## Point defects in crystals that contain nickel: distance to the site's neighbours, substitution energy and change in volume per atom

The table lists the distance to the site's neighbours, substitution energy and change in volume per atom of 17 point defects in crystals that contain nickel, calculated with PBEsol in VASP.

| crystal | crystal structure | defect | mean distance to neighbours (Å) | substitution energy (eV) | change in volume (%) |
|---|---|---|---|---|---|
| NiS2 | Pa-3 | Pt-doped, cell of 24 atoms | 2.4103 | 0.49 | 2.29 |
| ScNi2 | cubic Laves | Al-doped, cell of 24 atoms | 2.4109 | -0.36 | 1.68 |
| Ni2B | I4/mcm | Zn-doped, cell of 24 atoms | 2.4778 | 0.59 | 1.34 |
| CoNi3Si2 | Pmc2_1 | As-doped, cell of 24 atoms | 2.4212 | 1.22 | 1.31 |
| BaHfAl6Ni4 | P6/mmm | Pt-doped, cell of 36 atoms | 2.5994 | -1.07 | 1.08 |
| Ni2Ir3RuSi3 | P3m1 | Ag-doped, cell of 36 atoms | 2.6657 | 1.58 | 0.90 |
| Al3CoNi2 | P-3m1 | Cu-doped, cell of 36 atoms | 2.5170 | 0.49 | 0.72 |
| NiSi | Pmmn | Al-doped, cell of 32 atoms | 2.4151 | -0.16 | 0.47 |
| Ni | fcc | Fe-doped, cell of 27 atoms | 2.4444 | -0.40 | 0.27 |
| MnAl2Ni3 | P4/mmm | Fe-doped, cell of 24 atoms | 2.4776 | 0.62 | -0.15 |
| LaNiSi | I4_1md | Co-doped, −1.5% biaxial strain in the (001) plane, cell of 30 atoms | 2.3213 | 0.44 | -0.23 |
| ZrNi2 | cubic Laves | Co-doped, cell of 24 atoms | 2.4272 | 0.07 | -0.28 |
| NbAlNi2 | Heusler | Mo-doped, cell of 32 atoms | 2.5486 | 0.97 | -0.53 |
| Al2NiAgRu | I4mm | Pt-doped, cell of 25 atoms | 2.8045 | -1.09 | -0.62 |
| Ti2MnNiO6 | R3 | Ga-doped, cell of 40 atoms | 2.0291 | 3.84 | -0.77 |
| CdNi3C | Pm-3m | Al-doped, cell of 40 atoms | 2.5665 | -1.53 | -0.82 |
| ZrNiP2 | P4/nmm | B-doped, cell of 32 atoms | 2.5160 | 1.65 | -1.42 |

Here the distance to the site's neighbours does not follow the change in volume per atom in any clear pattern. The change in volume per atom ranges from -1.42 % for B-doped ZrNiP2 to 2.29 % for Pt-doped NiS2. The defects are neutral, and their energies are for atoms exchanged with the pure elements.